**Screening nitrogen vacancies by outward shift of the neighbours, maximum shift of a host atom and density of states near the Fermi level**

Here we give the outward shift of the neighbours, maximum shift of a host atom and density of states near the Fermi level for 10 nitrogen vacancies. These are calculated values, obtained with PBE in Quantum ESPRESSO.

```
crystal  crystal structure                                               defect  mean outward shift of neighbours (Å)  max. shift of a host atom (Å)  DOS within 0.4 eV of the Fermi level (states/eV per atom)
TaNbN2                P31m  N vacancy (next to 3 Nb and 2 Ta), cell of 35 atoms                                −0.012                            0.1                                                      0.212
Nb4CN3                  Cm            N vacancy (site 3 of 3), cell of 23 atoms                                 0.032                            0.0                                                      0.354
ZrN              rock salt                          N vacancy, cell of 31 atoms                                 0.046                            0.0                                                      0.362
NbMoCN                P3m1                          N vacancy, cell of 35 atoms                                 0.077                            0.1                                                      0.402
HfTi2N3               Immm            N vacancy (site 1 of 2), cell of 29 atoms                                 0.061                            0.1                                                      0.426
TiN              rock salt                          N vacancy, cell of 31 atoms                                 0.092                            0.1                                                      0.432
ZrTi2N3              P-3m1           N vacancy (next to 6 Ti), cell of 23 atoms                                 0.074                            0.1                                                      0.438
Ti2NbN3               Immm            N vacancy (site 1 of 2), cell of 29 atoms                                 0.066                            0.1                                                      0.444
Ti3NbN4             P4/mmm  N vacancy (next to 4 Nb and 2 Ti), cell of 31 atoms                                −0.024                            0.0                                                      0.444
VMoN2                P-3m1                          N vacancy, cell of 35 atoms                                 0.049                            0.1                                                      0.485
```

Across the table, the maximum shift of a host atom does not follow the density of states near the Fermi level in any obvious way. Compare the N vacancy in ZrTi2N3 (density of states near the Fermi level 0.438 states/eV per atom, maximum shift of a host atom 0.1 Å) with the N vacancy in Ti3NbN4 (density of states near the Fermi level 0.444 states/eV per atom, maximum shift of a host atom 0.0 Å). The density of states near the Fermi level nearly agrees, while the maximum shift of a host atom does not. The highest density of states near the Fermi level in the table, 0.485 states/eV per atom, is found for the N vacancy in VMoN2. At the other end, the N vacancy in TaNbN2 has the lowest density of states near the Fermi level, 0.212 states/eV per atom.